Below are 10 crystals with the rock-salt structure with their volume per atom and density, as calculated using VASP with BEEF-vdW. No calculation is behind the mean atomic mass. It is fixed by the formula.

```json
[
  {"crystal": "CdO", "mean atomic mass (u)": 64.2, "volume per atom (Å³)": 13.91, "density (g/cm³)": 7.67},
  {"crystal": "PbTe", "mean atomic mass (u)": 167.4, "volume per atom (Å³)": 36.52, "density (g/cm³)": 7.61},
  {"crystal": "BaS", "mean atomic mass (u)": 84.7, "volume per atom (Å³)": 34.13, "density (g/cm³)": 4.12},
  {"crystal": "CdS", "mean atomic mass (u)": 72.2, "volume per atom (Å³)": 21.31, "density (g/cm³)": 5.63},
  {"crystal": "PbS", "mean atomic mass (u)": 119.6, "volume per atom (Å³)": 27.75, "density (g/cm³)": 7.16},
  {"crystal": "ScS", "mean atomic mass (u)": 38.5, "volume per atom (Å³)": 17.90, "density (g/cm³)": 3.57},
  {"crystal": "LaTe", "mean atomic mass (u)": 133.3, "volume per atom (Å³)": 34.71, "density (g/cm³)": 6.38},
  {"crystal": "InTe", "mean atomic mass (u)": 121.2, "volume per atom (Å³)": 32.46, "density (g/cm³)": 6.20},
  {"crystal": "NiO", "mean atomic mass (u)": 37.3, "volume per atom (Å³)": 9.58, "density (g/cm³)": 6.47},
  {"crystal": "PbSe", "mean atomic mass (u)": 143.1, "volume per atom (Å³)": 30.90, "density (g/cm³)": 7.69}
]
```

- At the top of the volume per atom range sits PbTe with 36.52 Å³. At the bottom is NiO with 9.58 Å³.
- As a general tendency, a larger volume per atom goes with a higher mean atomic mass in this table.
- One exception: BaS has the larger volume per atom (34.13 Å³ against 30.90 Å³ for PbSe), yet its mean atomic mass (84.7 u) is lower than that of PbSe (143.1 u).